We take 13 crystals that contain sulfur and compare their band gaps, calculated with LDA using Quantum ESPRESSO 7.5. The atoms sit where a prior PBEsol relaxation put them. Unlike the other columns, the mean atomic mass is fixed by the formula rather than calculated.

| crystal | mean atomic mass (u) | band gap (eV) |
|---|---|---|
| ZnGeS2 (R-3m) | 50.5 | 0.000 |
| Ti2S3O (Amm2) | 34.7 | 0.000 |
| Sn2TeS (Pm) | 99.3 | 0.000 |
| NbVS4 (Cmmm) | 45.3 | 0.000 |
| Pb2TeS (R-3m) | 143.5 | 0.371 |
| InTlS2 (I4/mcm) | 95.8 | 0.599 |
| ZnPb5SeS5 (P2) | 111.7 | 0.613 |
| Cu3SbS3 (R3c) | 58.4 | 0.685 |
| ZnPbS2 (Cm) | 84.2 | 0.950 |
| LaSF (P4/nmm) | 63.3 | 1.250 |
| YAuS2 (R-3m) | 87.5 | 1.566 |
| ZrP2S6 (Fdd2) | 38.4 | 1.960 |
| Mg4Se3S (P-43m) | 45.8 | 2.498 |

NbVS4 and Mg4Se3S have nearly the same mean atomic mass, 45.3 u and 45.8 u, but clearly different band gaps, 0.000 eV and 2.498 eV. Sorting by mean atomic mass does not put the band gap in any recognisable order.

LDA tends to give band gaps that are smaller than measured.